**Table of minimum direct gap and mean nearest-neighbour distance for crystals that contain hafnium**

All values in the table were calculated with LDA in VASP and give the minimum direct gap and mean nearest-neighbour distance of 9 crystals that contain hafnium.

```
crystal	minimum direct gap (eV)	mean nearest-neighbour distance (Å)
HfSi2N4 (R3m)	2.404	1.86
Hf2GeN4 (I-42d)	1.451	1.92
ZrHfO4 (R-3m)	3.632	2.16
SrCaZrHfO6 (F-43m)	3.427	2.20
Ba3HfO5 (I4/mcm)	2.631	2.27
HfS2 (P2_1/c)	0.994	2.49
ZrHfS4 (P-4m2)	0.680	2.51
HfS2 (Pa-3)	0.441	2.53
Zr3HfSe8 (P-43m)	0.362	2.64
```

As a tendency, a smaller minimum direct gap is found together with a larger mean nearest-neighbour distance. ZrHfO4 runs against this tendency: its mean nearest-neighbour distance is larger than that of HfSi2N4 (2.16 Å vs. 1.86 Å), but its minimum direct gap is larger (3.632 eV vs. 2.404 eV). Of all entries, Zr3HfSe8 has the largest mean nearest-neighbour distance and HfSi2N4 the smallest mean nearest-neighbour distance, with 2.64 Å and 1.86 Å.